Films with (11-20) faces: calculated surface energy, density of states near the Fermi level and work function

The entries of the following table give the surface energy, density of states near the Fermi level and work function of 18 films with (11-20) faces, as computed with PBEsol in the unnamed code.

| crystal | crystal structure | film | surface energy (J/m²) | DOS within 0.2 eV of the Fermi level (states/eV per atom) | work function (eV) |
|---|---|---|---|---|---|
| CoRu3Mo3(11-20) | R3m | 6.7 Å | 2.8 | 1.17 | 4.3 |
| TaWMoP3(11-20) | P3m1 | 9.7 Å | 2.7 | 0.67 | 4.5 |
| CoPt(11-20) | WC type | 6.7 Å | 2.5 | 1.36 | 5.0 |
| Ti2InC(11-20) | P6_3/mmc | 7.8 Å | 2.5 | 0.86 | 3.4 |
| TaSi2(11-20) | P6_222 | 8.7 Å | 2.3 | 0.33 | 4.2 |
| Ti3Al2Mo(11-20) | P-3m1 | 8.9 Å | 2.3 | 1.01 | 4.6 |
| AlCo2(11-20) | P-3m1 | 4.0 Å | 2.3 | 1.33 | 4.6 |
| Nb2SbC(11-20) | P6_3/mmc | 8.3 Å | 2.1 | 0.67 | 4.1 |
| TaSiC2(11-20) | R3m | 8.0 Å | 2.1 | 0.24 | 4.2 |
| MoGeC2(11-20) | P3m1 | 6.4 Å | 2.0 | 0.31 | 4.7 |
| AuPt(11-20) | WC type | 8.3 Å | 1.7 | 0.80 | 5.3 |
| ThLuAl6(11-20) | P-6m2 | 12.6 Å | 1.5 | 0.48 | 3.9 |
| Al6Cu3Ir(11-20) | P3m1 | 8.3 Å | 1.5 | 0.28 | 4.7 |
| NbS(11-20) | NiAs type | 8.1 Å | 1.4 | 0.81 | 4.0 |
| ThPd2H2(11-20) | P6/mmm | 4.6 Å | 1.1 | 0.48 | 4.5 |
| PtTeSe(11-20) | P3m1 | 7.8 Å | 1.0 | 0.67 | 5.1 |
| GaInP2(11-20) | R-3m | 5.6 Å | 0.9 | 0.69 | 4.7 |
| CuAu2Sn3(11-20) | R-3c | 3.7 Å | 0.6 | 0.67 | 4.4 |

Neither a rising nor a falling tendency of the work function with the surface energy can be made out in these data. Among all entries, the largest work function is found for AuPt(11-20) and the smallest work function for Ti2InC(11-20), with values of 5.3 eV and 3.4 eV respectively.